# Results for crystals that contain germanium: maximum atomic spin moments

For 9 crystals that contain germanium we calculated maximum atomic spin moments with optB86b-vdW, using VASP 6.6.1, and collected the results in the table. These calculations start from structures that had already been relaxed with r2SCAN. The mean atomic mass is not a result of the calculations. It follows directly from the formula.

| crystal | mean atomic mass (u) | max. spin moment of an atom (μB) |
|---|---|---|
| Mn2CdReGe2 (Cccm) | 92.3 | 2.895 |
| Mn3Cd2Re3Ge4 (Cmmm) | 103.2 | 2.807 |
| Mn3CdGe2 (P6/mmm) | 70.4 | 2.599 |
| VCo6Ge6 (P6/mmm) | 64.6 | 1.385 |
| VCo2SiGe (Cmcm) | 53.9 | 0.790 |
| V3Pd3Pt2Ge2 (P3m1) | 100.8 | 1.350 |
| ZrFe6Ge4 (R-3m) | 65.2 | 2.162 |
| VCo2Ge2 (I4/mmm) | 62.8 | 1.584 |
| MnCd2Re5Ge4 (Cmmm) | 125.1 | 2.990 |

For the maximum atomic spin moment, the two ends of the table are VCo2SiGe at 0.790 μB and MnCd2Re5Ge4 at 2.990 μB. Crystals with a larger maximum atomic spin moment mostly have a higher mean atomic mass as well. The tendency does not hold for ZrFe6Ge4 and V3Pd3Pt2Ge2. The maximum atomic spin moment of ZrFe6Ge4 is larger, at 2.162 μB against 1.350 μB, but its mean atomic mass is lower: 65.2 u against 100.8 u. A mean maximum atomic spin moment of 1.277 μB holds for the 4 crystals that contain vanadium, compared with 2.691 μB for the others.